We calculated surface energy and mean nearest-neighbour distance for 18 films that contain silicon with PBE, using VASP 6.6.1. The table gives the results.

```
crystal          crystal structure    film  surface energy (J/m²)  mean nearest-neighbour distance (Å)
Mg4SiGe(11-20)                R-3m   4.5 Å                  0.706                               2.6969
ZrSi(010)                     Cmcm  19.9 Å                  2.000                               2.6387
HfCoNiSi2(100)               I-4m2   7.5 Å                  2.298                               2.3214
TiSiC2(11-20)               P6_3mc   4.9 Å                  2.084                               1.8806
NiIrSi2(010)                Pmn2_1  10.5 Å                  2.387                               2.3438
W2MoSi6(001)                  C222  19.9 Å                  1.967                               2.5283
HfPtSi(010)                   Pnma   7.8 Å                  2.259                               2.5288
BaSiN2(001)                   Cmce   3.8 Å                  1.083                               1.8964
Si2Pb(11-20)                  P3m1   6.3 Å                  0.526                               2.5282
Ti2PdPtSi2(100)             Pmn2_1   7.6 Å                  2.196                               2.4665
HfPdSi(001)                   Pnma   7.6 Å                  2.309                               2.5719
TaReSi4(100)                  C2/m   4.0 Å                  2.057                               2.5674
ZrTiSi2(010)                Pmc2_1   5.2 Å                  2.240                               2.5251
NiRuSi2(010)                Pmn2_1  16.4 Å                  2.663                               2.3421
TiSi(110)                rock salt   7.2 Å                  1.926                               2.5153
HfSiO4(10-10)               P6_3mc   5.1 Å                  0.435                               1.7004
TiNiSi2(100)                Pmn2_1   9.5 Å                  1.331                               2.4064
Ru2SiGe(001)                  P2_1   9.7 Å                  2.092                               2.4121
```

Across these crystals, the surface energy gives no clear indication of the mean nearest-neighbour distance. The surface energy of TiSiC2(11-20) (2.084 J/m²) is close to that of Ru2SiGe(001) (2.092 J/m²), yet their mean nearest-neighbour distance differs clearly, 1.8806 Å against 2.4121 Å. Of the crystals listed, NiRuSi2(010) has the highest surface energy (2.663 J/m²) and HfSiO4(10-10) the lowest surface energy (0.435 J/m²).